The table lists maximum shift of a host atom, defect formation energy and outward shift of the neighbours for 17 point defects in crystals that contain selenium, calculated with PBEsol in VASP 6.6.1.

| crystal | crystal structure | defect | max. shift of a host atom (Å) | defect formation energy (eV) | mean outward shift of neighbours (Å) |
|---|---|---|---|---|---|
| SeS | C2 | Se-on-S antisite (site 2 of 2), cell of 24 atoms | 0.06 | −0.2 | 0.043 |
| Tl8Te3SeS4 | Cmm2 | Se-on-Te antisite (site 2 of 2), cell of 32 atoms | 0.09 | −0.2 | −0.082 |
| Zn2Cd2Se3S | Pm | S-on-Se antisite (site 3 of 3), cell of 32 atoms | 0.10 | −0.1 | −0.091 |
| PdSbSe | P2_13 | Sb vacancy, cell of 23 atoms | 0.10 | 2.0 | 0.011 |
| TaNbSe2S2 | – | Ta vacancy, sheet, cell of 35 atoms | 0.12 | 4.0 | −0.050 |
| Na2SeO3 | P321 | Na vacancy (site 2 of 3), cell of 35 atoms | 0.20 | 4.1 | 0.165 |
| InCuSe2 | I-42d | Cu-on-In antisite, cell of 32 atoms | 0.21 | 1.1 | −0.200 |
| AlAgSe2 | I-42d | Ag vacancy, cell of 31 atoms | 0.21 | 0.8 | −0.192 |
| Ca4Te3Se | Pm-3m | Se vacancy, cell of 31 atoms | 0.22 | 4.4 | 0.219 |
| CdPbTeSe | R3m | Pb vacancy, +3% biaxial strain in the (0001) plane, cell of 27 atoms | 0.22 | 1.7 | 0.131 |
| NiCuSe2 | P3m1 | Ni vacancy (next to 3 Ni and 3 Se), cell of 35 atoms | 0.23 | 0.6 | 0.091 |
| Mg6SeS5 | P3m1 | S vacancy (site 2 of 5), cell of 35 atoms | 0.27 | 4.2 | −0.209 |
| MgZnSeS | P3m1 | Zn vacancy, cell of 35 atoms | 0.36 | 4.0 | 0.017 |
| NaPt2Se3 | P6_3mc | Na-on-Pt antisite (6-fold site), cell of 24 atoms | 0.37 | 1.7 | 0.297 |
| MgZn3CdSe5 | Imm2 | Se vacancy (site 5 of 5), cell of 29 atoms | 0.79 | 3.3 | −0.055 |
| Mg3Cd3Se2S4 | Cm | S vacancy (site 4 of 4), cell of 35 atoms | 1.06 | 2.5 | −0.141 |
| Cd3Hg3TeSe5 | P3m1 | Se vacancy (site 5 of 5), cell of 35 atoms | 1.46 | 1.6 | −0.042 |

Between defect formation energy and outward shift of the neighbours there is no evident correlation here. The outward shift of the neighbours is largest for the Na-on-Pt antisite in NaPt2Se3 (0.297 Å) and smallest for the S vacancy in Mg6SeS5 (−0.209 Å). The defects considered carry no charge. Atoms added or removed are exchanged with the pure elements.